### Results for crystals that contain oxygen: elastic constant C13, density and elastic constant C33

We report the elastic constant C13, density and elastic constant C33 of 8 crystals that contain oxygen. All values were computed with PET-OMat-S in UPET.

| crystal | C13 (GPa) | density (g/cm³) | C33 (GPa) |
|---|---|---|---|
| CuPtSeO (R3m) | 102 | 10.00 | 346.21 |
| TiRuPb2O6 (P4/mmm) | 114 | 8.73 | 270.92 |
| La2CoSiO6 (P4/mmm) | 103 | 6.83 | 289.58 |
| Ba2VRuO6 (P4/mmm) | 98 | 6.66 | 295.96 |
| AlCd2AgO4 (I-42m) | 89 | 5.88 | 104.14 |
| CsYZr2O6 (P4/mmm) | 81 | 5.75 | 326.81 |
| LaCrSO2 (P4/mmm) | 27 | 5.59 | 269.43 |
| LiNbO3 (R-3) | 22 | 4.22 | 109.49 |

The density reaches its maximum of 10.00 g/cm³ for CuPtSeO. Its minimum, 4.22 g/cm³, belongs to LiNbO3. We observe a positive trend between the elastic constant C13 and the density. Exceptions may occur. An exception appears for TiRuPb2O6 and CuPtSeO. Their elastic constants C13 are 114 GPa and 102 GPa, so the elastic constant C13 of TiRuPb2O6 is higher. Their densities are 8.73 g/cm³ and 10.00 g/cm³, so the density of TiRuPb2O6 is lower. CuPtSeO and La2CoSiO6 have nearly the same elastic constant C13, at 102 GPa and 103 GPa. Their densities differ clearly, at 10.00 g/cm³ and 6.83 g/cm³.